For 11 crystals that contain scandium, the table lists bulk modulus and Young's modulus as calculated at the MACE-MPA-0 level in MACE 0.3.16.

```
crystal             bulk modulus (GPa)  Young's modulus (GPa)
KScPBr (R3m)                     36.78                  47.49
Sc3CuSe2S3 (P-62m)               43.20                  23.57
Sc3TlB (Pm-3m)                   61.11                 103.54
Y4ScInN6 (P-6m2)                114.58                 138.12
ScInCdO4 (Imma)                 129.36                 125.11
ScMnBC (P4mm)                   135.39                 129.35
ScInSi2O7 (C2/c)                149.60                 170.82
Y2ScTaO7 (Cmmm)                 152.01                 198.38
LaSc2N3 (P-3m1)                 165.56                 263.39
ScAl2GaO6 (P-3m1)               193.19                 249.22
Sc3AlN4 (Pmmm)                  214.21                 360.91
```

As a rule, a higher Young's modulus goes with a higher bulk modulus in this table, with some exceptions. KScPBr and Sc3CuSe2S3 go against this: KScPBr has the higher Young's modulus of the two (47.49 GPa against 23.57 GPa), yet its bulk modulus is lower (36.78 GPa against 43.20 GPa). Mean Young's modulus: 254.14 GPa for the 3 crystals that contain nitrogen, 130.94 GPa for the rest. Sc3AlN4 has the highest Young's modulus in the table, at 360.91 GPa, and Sc3CuSe2S3 the lowest, at 23.57 GPa.